Films with (001) faces and their calculated surface energy and density of states near the Fermi level

Below are calculated values of the surface energy and density of states near the Fermi level for 16 films with (001) faces, obtained with r2SCAN in VASP.

| crystal | crystal structure | film | surface energy (J/m²) | DOS within 0.2 eV of the Fermi level (states/eV per atom) |
|---|---|---|---|---|
| LaNiSi2(001) | Cmcm | 6.1 Å | 1.4 | 0.677 |
| TiCu2(001) | Cmcm | 10.9 Å | 1.8 | 0.628 |
| La(001) | fcc | 15.4 Å | 0.7 | 1.673 |
| TiCu(001) | P4/nmm | 17.5 Å | 2.7 | 0.878 |
| Cu(001) | fcc | 8.9 Å | 1.7 | 0.302 |
| NiB(001) | Cmcm | 10.4 Å | 2.7 | 0.271 |
| ZrC(001) | rock salt | 14.0 Å | 1.7 | 0.147 |
| Ti3CN2(001) | I4/mmm | 6.4 Å | 1.3 | 0.313 |
| IrW(001) | Pmma | 14.4 Å | 2.7 | 0.776 |
| Ni3Sn2Bi2(001) | C2/m | 10.5 Å | 0.4 | 0.481 |
| In2Ni3Sb2(001) | C2/m | 5.0 Å | 0.5 | 0.593 |
| Ta3Si5Ge(001) | C2 | 19.8 Å | 2.5 | 0.482 |
| PaC2(001) | I4/mmm | 6.1 Å | 1.7 | 1.292 |
| NiAuSn(001) | I4/mmm | 6.3 Å | 0.7 | 0.716 |
| TiNbSi4(001) | C2/m | 14.3 Å | 1.6 | 0.444 |
| V4Pd5(001) | I4/mmm | 3.7 Å | 2.0 | 1.108 |

We see no clear connection between the density of states near the Fermi level and the surface energy among these crystals. Across the table, the density of states near the Fermi level ranges from 0.147 states/eV per atom for ZrC(001) to 1.673 states/eV per atom for La(001).